# Films with (001) faces: calculated ionisation energy, mean nearest-neighbour distance and band gap

We calculated ionisation energy, mean nearest-neighbour distance and band gap for 9 films with (001) faces. The method was LDA, and the program was SIESTA 5.4.2.

| crystal | crystal structure | film | ionisation energy (eV) | mean nearest-neighbour distance (Å) | band gap (eV) |
|---|---|---|---|---|---|
| PbS(001) | rock salt | 8.8 Å | 4.529 | 2.858 | 0.861 |
| HfO2(001) | – | 8 Å, Hf at the surface | 5.341 | 1.982 | 3.163 |
| Zn3Hg2F10(001) | – | 8 Å, Hg at the surface | 6.499 | 1.998 | 2.470 |
| SnO2(001) | rutile | 8.0 Å | 6.602 | 2.015 | 0.338 |
| NbInO4(001) | P2/c | 7.7 Å | 6.713 | 1.924 | 2.426 |
| Mg2Zn3F10(001) | – | 8 Å, Mg at the surface | 7.092 | 1.937 | 4.444 |
| TiO2(001) | Pbcn | 4.9 Å | 7.138 | 1.800 | 2.435 |
| SiO2(001) | rutile | 5.4 Å | 8.236 | 1.667 | 4.325 |
| Li2TiF6(001) | P4_2/mnm | 4.5 Å | 8.413 | 1.863 | 4.791 |

The highest ionisation energy belongs to Li2TiF6(001). The lowest belongs to PbS(001). Where the mean nearest-neighbour distance is larger, the ionisation energy is usually lower. One exception involves SnO2(001) and HfO2(001). Of the two, SnO2(001) has the larger mean nearest-neighbour distance, 2.015 Å to 1.982 Å. Its ionisation energy, at 6.602 eV, is higher than the 5.341 eV of HfO2(001).